The table lists 10 crystals of space group I-4 with their elastic constant C12 and volume per atom, calculated with PET-MAD-S 1.6 in UPET.

```
crystal,C12 (GPa),volume per atom (Å³)
AlGa4N5,112.43,11.18
CsLiTeO4,20.24,20.51
MgGa2GeN4,135.82,11.52
Ti2VAlO8,176.14,9.38
MgGeSn2N4,83.68,14.20
K2ZnSiSe4,22.62,27.93
AlGaAg2Te4,40.16,30.73
VAlSn2O8,180.55,10.28
AlCuSn2P4,55.31,22.10
Li2GePbSe4,23.53,27.90
```

The highest elastic constant C12 belongs to VAlSn2O8, at 180.55 GPa. The lowest belongs to CsLiTeO4, at 20.24 GPa. A larger volume per atom tends to go with a lower elastic constant C12 in this table. For AlGaAg2Te4 and CsLiTeO4, the volume per atom is 30.73 Å³ and 20.51 Å³, and the elastic constant C12 is 40.16 GPa and 20.24 GPa. Here the crystal with the larger volume per atom has the higher elastic constant C12, against the tendency.